**Refractive index at 589 nm and refractive index at 193 nm of crystals of three elements**

This table covers 8 crystals of three elements. Their refractive index at 589 nm and refractive index at 193 nm were calculated with PBEsol using Elk. The geometries used here come from an earlier relaxation with r2SCAN.

| crystal | structure | refractive index at 589 nm | refractive index at 193 nm |
|---|---|---|---|
| Ta3NbAl12 | Im-3m | 1.78 | 1.338 |
| CdHgS2 | P4/mmm | 3.85 | 1.220 |
| NbPbO3 | cubic perovskite | 0.75 | 2.393 |
| Ca3SnO | Pm-3m | 3.65 | 1.027 |
| Ti3NbAl12 | Im-3m | 2.91 | 0.897 |
| Lu3ScSb4 | Pm-3m | 3.66 | 1.510 |
| PbTiO3 | cubic perovskite | 3.41 | 2.444 |
| Y3AlN | Pm-3m | 3.39 | 1.380 |

No clear relation between refractive index at 193 nm and refractive index at 589 nm appears in this table. The refractive index at 193 nm ranges from 0.897 for Ti3NbAl12 to 2.444 for PbTiO3. Among the 3 crystals that contain oxygen, the refractive index at 193 nm averages 1.955. The remaining crystals average 1.269.